### Calculated minimum direct gaps for crystals that contain aluminium

Here are calculated minimum direct gaps for 14 crystals that contain aluminium. The calculations were done with mBJ in VASP 6.6.1. Before these calculations, the structures had been relaxed with PBEsol. The mean atomic mass needs no calculation and follows directly from each formula.

```json
[
  {"crystal": "ScAl3O6 (Pm)", "minimum direct gap (eV)": 5.41, "mean atomic mass (u)": 22.19},
  {"crystal": "ScAlN2 (C2/m)", "minimum direct gap (eV)": 2.61, "mean atomic mass (u)": 24.99},
  {"crystal": "Al5InN6 (P3m1)", "minimum direct gap (eV)": 2.12, "mean atomic mass (u)": 27.81},
  {"crystal": "ScAl2GaN4 (Pm)", "minimum direct gap (eV)": 4.59, "mean atomic mass (u)": 28.08},
  {"crystal": "YScAl2O6 (R3)", "minimum direct gap (eV)": 5.96, "mean atomic mass (u)": 28.38},
  {"crystal": "LaAlFe2O6 (R3)", "minimum direct gap (eV)": 2.29, "mean atomic mass (u)": 37.36},
  {"crystal": "AlInO3 (Cm)", "minimum direct gap (eV)": 3.93, "mean atomic mass (u)": 37.96},
  {"crystal": "InAlN2 (P3m1)", "minimum direct gap (eV)": 1.54, "mean atomic mass (u)": 42.45},
  {"crystal": "AlInS3 (C2/m)", "minimum direct gap (eV)": 2.15, "mean atomic mass (u)": 47.60},
  {"crystal": "ScAlBi2O6 (R-3)", "minimum direct gap (eV)": 3.56, "mean atomic mass (u)": 58.59},
  {"crystal": "Al3BSb4 (Amm2)", "minimum direct gap (eV)": 0.24, "mean atomic mass (u)": 72.35},
  {"crystal": "AlGaSbAs (Pmm2)", "minimum direct gap (eV)": 1.06, "mean atomic mass (u)": 73.35},
  {"crystal": "AlGaInSb3 (P3m1)", "minimum direct gap (eV)": 0.51, "mean atomic mass (u)": 96.13},
  {"crystal": "AlGaIn2Te6 (P1)", "minimum direct gap (eV)": 1.15, "mean atomic mass (u)": 109.19}
]
```

The largest minimum direct gap in the table belongs to YScAl2O6 (5.96 eV), the smallest to Al3BSb4 (0.24 eV). As a rule, the larger the minimum direct gap, the lower the mean atomic mass, although the trend is not strict. One exception is AlInO3: its minimum direct gap is larger than that of Al5InN6 (3.93 eV against 2.12 eV), yet its mean atomic mass is higher (37.96 u against 27.81 u). For the crystals that contain scandium, 5 in all, the minimum direct gap averages 4.43 eV. For the remaining ones it averages 1.67 eV.